### Calculated densities of crystals that contain silicon

The table below gives the densities of 12 crystals that contain silicon, which I calculated with SevenNet-0 in SevenNet 0.13.0. I did not calculate the mean atomic mass. It follows from the chemical formula.

```
crystal,mean atomic mass (u),density (g/cm³)
HfNiIrSi2 (I-4m2),97.1,10.99
Ta2WSi6 (C222),79.4,9.19
TiPtSi (half-Heusler),90.3,8.75
Ru4Si3Ge (R3),70.1,8.54
CrWSi4 (Cmmm),58.0,7.50
WMo2Si6 (C222),60.5,7.39
SiSnC2 (R3m),42.7,5.25
MgCu2SiO4 (P-3m1),30.4,4.64
ZnCdSi2O6 (C2/c),33.0,4.63
ZnAg2SiS4 (I-42m),54.7,4.25
SiGe2SnO8 (C2),35.0,3.54
SiO2 (C2/c),20.0,2.11
```

On the whole, the density rises with the mean atomic mass, though not for every pair. The tendency does not hold for ZnAg2SiS4 and MgCu2SiO4. Although ZnAg2SiS4 has the higher mean atomic mass, 54.7 u compared with 30.4 u, its density of 4.25 g/cm³ is lower than the 4.64 g/cm³ of MgCu2SiO4. I attribute the lower density of ZnAg2SiS4 to the room its atoms take up: the volume per atom is 21.3 Å³ for ZnAg2SiS4 and 10.9 Å³ for MgCu2SiO4. Density is the mean atomic mass over the volume per atom, so this difference outweighs the heavier atoms of ZnAg2SiS4. At the top end of density is HfNiIrSi2 with 10.99 g/cm³. At the bottom end is SiO2 with 2.11 g/cm³. I find a mean density of 3.73 g/cm³ for the 4 crystals that contain oxygen and of 7.73 g/cm³ for the remainder.